## Maximum gap near the Fermi level, change in volume per atom and maximum atomic spin moment in point defects in crystals that contain aluminium

The maximum gap near the Fermi level, change in volume per atom and maximum atomic spin moment of 6 point defects in crystals that contain aluminium were calculated with PBEsol, using the unnamed code, and are collected in the table.

| crystal | crystal structure | defect | max. gap near the Fermi level (eV) | change in volume (%) | max. spin moment of an atom (μB) |
|---|---|---|---|---|---|
| YAl3B4O12 | R32 | Zn-doped, cell of 40 atoms | 5.1 | 2.04 | 0.104 |
| AlGaO3 | Cm | Cd-doped, cell of 30 atoms | 2.8 | 3.24 | 0.186 |
| AlN | wurtzite | 4.17% C | 3.4 | 0.72 | 0.324 |
| YAlO3 | R32 | 4.17% N | 2.9 | 0.54 | 0.523 |
| Sc2AlInO6 | R3 | Ti-doped, cell of 40 atoms | 3.7 | −0.39 | 0.618 |
| AlFeO3 | R32 | Mn-doped, cell of 40 atoms | 0.5 | −0.34 | 3.397 |

Among the entries, the largest change in volume per atom belongs to Cd-doped AlGaO3, at 3.24 %, and the smallest to Ti-doped Sc2AlInO6, at −0.39 %. Across the table, maximum atomic spin moment and change in volume per atom tend to run in opposite directions: crystals with a larger maximum atomic spin moment mostly have a smaller change in volume per atom. Cd-doped AlGaO3 and Zn-doped YAl3B4O12 run counter to this trend. The maximum atomic spin moment is 0.186 μB for Cd-doped AlGaO3 and 0.104 μB for Zn-doped YAl3B4O12, whereas the change in volume per atom is 3.24 % and 2.04 %, so that the change in volume per atom of Cd-doped AlGaO3 is larger despite its larger maximum atomic spin moment.